The table below lists the substitution energy and change in volume per atom of 12 point defects in crystals that contain nitrogen, all calculated with PBEsol in GPAW 26.7.0.

| crystal | crystal structure | defect | substitution energy (eV) | change in volume (%) |
|---|---|---|---|---|
| ZrN | rock salt | S-doped, cell of 32 atoms | 2.3 | 3.013 |
| Si3N4 | P31c | S-doped, cell of 28 atoms | 4.6 | 2.647 |
| Ge3N4 | Fd-3m | Si-doped, cell of 28 atoms | -1.7 | -1.452 |
| AlBN2 | P3m1 | Si-doped, cell of 36 atoms | 1.1 | 2.424 |
| Ge5SnN8 | R-3m | O-doped, cell of 28 atoms | -1.5 | 1.413 |
| TiN | rock salt | S-doped, cell of 32 atoms | 2.9 | 3.741 |
| ScInN2 | P4/mmm | O-doped, cell of 32 atoms | -2.5 | 0.088 |
| ScIn3N4 | Pm-3m | Zr-doped, cell of 32 atoms | 0.8 | 1.460 |
| Sc2AlN3 | P-3m1 | Cd-doped, cell of 24 atoms | 5.2 | 3.648 |
| MoN2 | P6_3/mmc | V-doped, cell of 24 atoms | -0.3 | -1.239 |
| Si3Ge3N8 | P-6 | In-doped, cell of 28 atoms | 2.9 | 3.172 |
| Si2GeN4 | Imma | O-doped, cell of 28 atoms | -0.8 | 0.955 |

As a rule, change in volume per atom and substitution energy move together in this table. A larger change in volume per atom tends to come with a higher substitution energy, though not in every case. An exception appears with O-doped Ge5SnN8 and V-doped MoN2. Although O-doped Ge5SnN8 has the larger change in volume per atom (1.413 % against -1.239 %), its substitution energy of -1.5 eV is lower than the -0.3 eV of V-doped MoN2. Of all the crystals listed, Cd-doped Sc2AlN3 has the highest substitution energy, 5.2 eV, while O-doped ScInN2 has the lowest, -2.5 eV. Each defect is neutral, and any atom added or removed is exchanged with its pure element.